Listed here are the electron affinity and minimum direct gap of 15 films with (100) faces, as obtained from r2SCAN calculations run in VASP. Before these calculations, all structures were relaxed with PBEsol.

| crystal | crystal structure | film | electron affinity (eV) | minimum direct gap (eV) |
|---|---|---|---|---|
| Hf3SiO8(100) | Cmmm | 9.9 Å | 4.41 | 2.30 |
| NbGaO4(100) | C2/m | 11.9 Å | 4.32 | 3.84 |
| Al5Sb2P3(100) | I-4m2 | 8.1 Å | 4.27 | 1.21 |
| ZnCd4Se2S3(100) | Imm2 | 6.2 Å | 3.86 | 2.19 |
| ZrO2(100) | – | 8 Å, O at the surface | 3.59 | 4.05 |
| Pb3Te2S(100) | I4/mmm | 4.5 Å | 3.53 | 1.40 |
| Pb2SeS(100) | P4/nmm | 8.6 Å | 3.38 | 1.38 |
| HfSiO4(100) | P4/nbm | 10.1 Å | 3.37 | 4.52 |
| Mg3TeSeS(100) | Imm2 | 6.4 Å | 2.98 | 2.68 |
| Y2Si3N4O3(100) | P-42_1m | 7.6 Å | 2.78 | 1.81 |
| ZrSiO4(100) | I-4m2 | 5.6 Å | 2.40 | 3.80 |
| YScInN3(100) | C2/m | 9.8 Å | 2.23 | 1.09 |
| KLaTiO4(100) | P4/nmm | 9.5 Å | 1.76 | 2.96 |
| HfO2(100) | P4_2/nmc | 8.9 Å | 1.55 | 3.81 |
| SrHfO3(100) | I4/mcm | 5.7 Å | 1.31 | 4.38 |

The electron affinity ranges from 1.31 eV for SrHfO3(100) to 4.41 eV for Hf3SiO8(100). We see no clear connection between the minimum direct gap and the electron affinity of these crystals.